For 9 films that contain niobium we computed the band gap, mean nearest-neighbour distance and ionisation energy at the PBE level in the unnamed code. The results are given in the following table.

```json
[
  {"crystal": "TiNbO4(100)", "crystal structure": "P-42_1m", "film": "9.5 Å", "band gap (eV)": 0.147, "mean nearest-neighbour distance (Å)": 1.90, "ionisation energy (eV)": 4.785},
  {"crystal": "NbN(110)", "crystal structure": "I4_1md", "film": "9.3 Å", "band gap (eV)": 0.329, "mean nearest-neighbour distance (Å)": 2.16, "ionisation energy (eV)": 2.982},
  {"crystal": "NbSiC2(11-20)", "crystal structure": "P3m1", "film": "4.8 Å", "band gap (eV)": 0.359, "mean nearest-neighbour distance (Å)": 1.90, "ionisation energy (eV)": 4.659},
  {"crystal": "Nb2S5(100)", "crystal structure": "C2", "film": "19.5 Å", "band gap (eV)": 0.653, "mean nearest-neighbour distance (Å)": 2.29, "ionisation energy (eV)": 6.286},
  {"crystal": "Sc2TaNbO8(010)", "crystal structure": "Cmmm", "film": "3.5 Å", "band gap (eV)": 2.159, "mean nearest-neighbour distance (Å)": 2.02, "ionisation energy (eV)": 6.387},
  {"crystal": "Na2Nb2SeO5(10-11)", "crystal structure": "–", "film": "9 Å, Se at the surface", "band gap (eV)": 2.464, "mean nearest-neighbour distance (Å)": 2.04, "ionisation energy (eV)": 6.216},
  {"crystal": "NbAlO4(100)", "crystal structure": "C2/m", "film": "11.7 Å", "band gap (eV)": 3.318, "mean nearest-neighbour distance (Å)": 1.87, "ionisation energy (eV)": 7.630},
  {"crystal": "LiNbO3(10-11)", "crystal structure": "R-3", "film": "17.3 Å", "band gap (eV)": 3.725, "mean nearest-neighbour distance (Å)": 1.92, "ionisation energy (eV)": 7.406},
  {"crystal": "NaNbO3(10-11)", "crystal structure": "R-3", "film": "17.9 Å", "band gap (eV)": 3.866, "mean nearest-neighbour distance (Å)": 1.98, "ionisation energy (eV)": 6.506}
]
```

Of all the crystals listed, NbAlO4(100) has the highest ionisation energy at 7.630 eV, while NbN(110) has the lowest at 2.982 eV. Broadly speaking, the crystals whose ionisation energy is higher are also the ones whose band gap is larger.

The trend does not hold for NbAlO4(100) and NaNbO3(10-11). The ionisation energy is 7.630 eV for NbAlO4(100) and 6.506 eV for NaNbO3(10-11), while the band gap is 3.318 eV for NbAlO4(100), which is smaller than the 3.866 eV of NaNbO3(10-11). A good pair to compare is Nb2S5(100) and Na2Nb2SeO5(10-11). Their ionisation energies are close, at 6.286 eV and 6.216 eV, while their band gaps are well apart, at 0.653 eV and 2.464 eV. The 6 crystals that contain oxygen have a mean ionisation energy of 6.488 eV, compared with 4.642 eV for the others.